### Calculated work function and density of states near the Fermi level of single layers that contain selenium

For 9 single layers that contain selenium, the table lists the work function and density of states near the Fermi level as computed with LDA. I ran all calculations in GPAW.

```
crystal   work function (eV)  DOS within 0.2 eV of the Fermi level (states/eV per atom)
TiSe2                   5.53                                                      0.317
ReWSe4                  4.43                                                      0.374
ZrTeSe                  5.16                                                      0.288
Bi3Se4                  4.78                                                      0.321
WSnSe4                  5.22                                                      0.445
NbSnSe4                 5.54                                                      0.362
VSnSe4                  5.54                                                      0.384
VSe2                    5.25                                                      0.818
HfPtSe10                5.58                                                      0.369
```

- At the upper end of the work function values lies HfPtSe10 with 5.58 eV. At the lower end lies ReWSe4 with 4.43 eV.
- No consistent trend links the density of states near the Fermi level to the work function among these crystals.
- A nearly identical density of states near the Fermi level (0.374 states/eV per atom for ReWSe4, 0.369 states/eV per atom for HfPtSe10) does not imply a similar work function: the values are 4.43 eV and 5.58 eV.